## Results for crystals of space group P6_3/mmc: mean nearest-neighbour distance, band gap and density

I ran HSE06 calculations in VASP 6.6.1 for 8 crystals of space group P6_3/mmc, and the table gives their mean nearest-neighbour distance, band gap and density.

| crystal | mean nearest-neighbour distance (Å) | band gap (eV) | density (g/cm³) |
|---|---|---|---|
| SiO2 | 1.601 | 7.2 | 2.0 |
| YCuO2 | 1.938 | 4.0 | 5.0 |
| AlCuO2 | 1.876 | 3.5 | 5.1 |
| ZnO | 1.984 | 2.6 | 5.9 |
| AlCuS2 | 2.216 | 2.5 | 3.5 |
| NaBeAs | 2.510 | 2.0 | 3.2 |
| AlCuSe2 | 2.340 | 1.9 | 4.7 |
| CdO | 2.237 | 1.1 | 6.9 |

- Where the band gap is larger, the mean nearest-neighbour distance is mostly smaller.
- An exception to this is NaBeAs. Its band gap (2.0 eV) is larger than that of CdO (1.1 eV), yet its mean nearest-neighbour distance (2.510 Å) is larger than the 2.237 Å of CdO.
- The largest band gap in the table belongs to SiO2 (7.2 eV), the smallest to CdO (1.1 eV).